Crystals of space group R-3m: band gap and formation energy

The table lists the band gap and formation energy of 11 crystals of space group R-3m. All values were calculated with optB88-vdW in SIESTA 5.4.2.

```
crystal     band gap (eV)  formation energy (eV/atom)
BeAu4O6               0.2                       -0.47
GaInN2                0.1                       -0.07
BaI2                  3.7                       -2.32
Zr2Hf2C3N             0.0                       -1.39
Ge2SeS                0.2                       -0.37
Zr2Hf2AsC3            0.0                       -1.07
GeSb2S4               0.0                       -0.18
LuSiO                 0.8                       -2.33
BeAg4O6               0.0                       -0.55
ZnGeN2                0.5                       -0.03
AlCu2Ag               0.0                       -0.08
```

The formation energy does not follow the band gap in any clear way.